**Films with (100) faces that contain tungsten: mean nearest-neighbour distance and surface energy**

This table covers mean nearest-neighbour distance and surface energy for 12 films with (100) faces that contain tungsten. The numbers come from calculations. They were run in UPET 0.3.1 with PET-MAD-S 1.6.

| crystal | crystal structure | film | mean nearest-neighbour distance (Å) | surface energy (J/m²) |
|---|---|---|---|---|
| WO3(100) | P4/ncc | 7.9 Å | 1.7641 | 0.883 |
| TiWO4(100) | Pmma | 3.9 Å | 1.8260 | 0.931 |
| RuWO4(100) | Cmmm | 13.6 Å | 1.9078 | 1.511 |
| WP2(100) | C2/m | 11.1 Å | 2.4105 | 1.576 |
| WMoC(100) | I-4m2 | 6.5 Å | 2.0797 | 2.357 |
| W3Mo2Si10(100) | C2/m | 8.3 Å | 2.5492 | 2.438 |
| TaWN2(100) | Imm2 | 7.3 Å | 2.1174 | 2.451 |
| IrW(100) | Pmma | 11.1 Å | 2.6734 | 2.905 |
| Ta2NbW5(100) | I4/mmm | 6.8 Å | 2.7142 | 3.149 |
| TiW2(100) | C2/m | 15.7 Å | 2.6725 | 3.314 |
| ReW4(100) | C2/m | 19.4 Å | 2.6490 | 3.826 |
| WMo(100) | Cmmm | 7.9 Å | 2.6498 | 3.902 |

The surface energy tends to follow the mean nearest-neighbour distance. Crystals whose mean nearest-neighbour distance is larger mostly have a surface energy that is higher. IrW(100) and ReW4(100) break this trend. IrW(100) has the larger mean nearest-neighbour distance of the two, 2.6734 Å against 2.6490 Å. Yet its surface energy is lower: 2.905 J/m² against 3.826 J/m². Ta2NbW5(100) and WMo(100) likewise go against the tendency. The mean nearest-neighbour distance of Ta2NbW5(100) is 2.7142 Å, and that of WMo(100) is 2.6498 Å. The larger mean nearest-neighbour distance belongs to Ta2NbW5(100). Even so, Ta2NbW5(100) has the lower surface energy. Its value is 3.149 J/m², compared with 3.902 J/m² for WMo(100). Among these crystals, WMo(100) has the highest surface energy. WO3(100) has the lowest one. Group the crystals by whether they contain oxygen. The 3 that do average 1.108 J/m² in surface energy. The others average 2.880 J/m².